For 11 crystals that contain germanium, the table gives the maximum atomic spin moment and formation energy obtained from PBEsol calculations in VASP. The column of mean atomic mass needs no calculation, since it follows from the formula.

| crystal | max. spin moment of an atom (μB) | mean atomic mass (u) | formation energy (eV/atom) |
|---|---|---|---|
| EuAlPtGe2 (Imm2) | 6.5 | 104 | -0.794 |
| MnFe6Ge (P4/mmm) | 2.4 | 58 | -0.046 |
| Mn2Co2SiGe (P-6m2) | 2.3 | 55 | -0.349 |
| TaFeGe2O6 (P4/mmm) | 2.2 | 48 | -1.569 |
| Fe4Ge7Sn (Amm2) | 1.2 | 71 | -0.127 |
| LuFe6Si3Ge3 (P-6m2) | 1.2 | 62 | -0.494 |
| NiReGe (half-Heusler) | 0.7 | 106 | 0.479 |
| Co5NiSi3Ge3 (Imm2) | 0.6 | 55 | -0.275 |
| Co5Si3Ge2 (P4/mmm) | 0.5 | 52 | -0.370 |
| NbNiGe2 (P4/nmm) | 0.2 | 74 | -0.442 |
| V3Ge (P6_3/mmc) | 0.0 | 56 | -0.233 |

No clear link between the formation energy and the maximum atomic spin moment appears among these crystals. Of all entries, EuAlPtGe2 shows the largest maximum atomic spin moment and V3Ge the smallest, with 6.5 μB and 0.0 μB respectively.